Using PBEsol in the unnamed code, we calculated the density of states near the Fermi level, basal-plane product of resistivity and mean free path, phonon-limited resistivity at 300 K and c-axis Drude plasma energy of 16 crystals of space group R-3m, which the table below summarizes.

| crystal | DOS within 0.2 eV of the Fermi level (states/eV per atom) | basal-plane product of resistivity and mean free path (×10⁻¹⁶ Ω m²) | resistivity from phonons at 300 K (μΩ cm) | c-axis Drude plasma energy (eV) |
|---|---|---|---|---|
| Ti3N2 | 0.53 | 24.3 | 52 | 2.8 |
| Ta2Al3Pt | 0.44 | 16.5 | 20 | 4.2 |
| Hf2InC | 0.25 | 14.7 | 12 | 2.2 |
| ZrVC2 | 0.43 | 13.3 | 36 | 5.1 |
| Sc2C | 0.82 | 13.2 | 39 | 1.1 |
| LaZrN2 | 0.27 | 13.1 | 16 | 5.5 |
| YZrN2 | 0.23 | 12.0 | 12 | 6.4 |
| TaSiC2 | 0.26 | 11.7 | 17 | 6.3 |
| AlNi | 0.39 | 11.2 | 5 | 7.9 |
| Nb2AlN | 0.73 | 11.0 | 77 | 2.1 |
| ScZrN2 | 0.24 | 10.2 | 11 | 6.4 |
| AuSn2 | 0.44 | 9.6 | 16 | 6.7 |
| TiTaC2 | 0.29 | 9.5 | 14 | 6.3 |
| NbVC2 | 0.43 | 8.5 | 32 | 5.1 |
| Ti2AsC | 0.77 | 7.4 | 68 | 3.1 |
| Pd | 2.24 | 3.9 | 14 | 4.9 |

Crystals with a higher phonon-limited resistivity at 300 K tend to have a lower c-axis Drude plasma energy. ZrVC2 departs from this trend. Its phonon-limited resistivity at 300 K is higher than that of Hf2InC (36 μΩ cm against 12 μΩ cm), yet its c-axis Drude plasma energy is higher (5.1 eV against 2.2 eV). Values of the c-axis Drude plasma energy lie between 1.1 eV, for Sc2C, and 7.9 eV, for AlNi.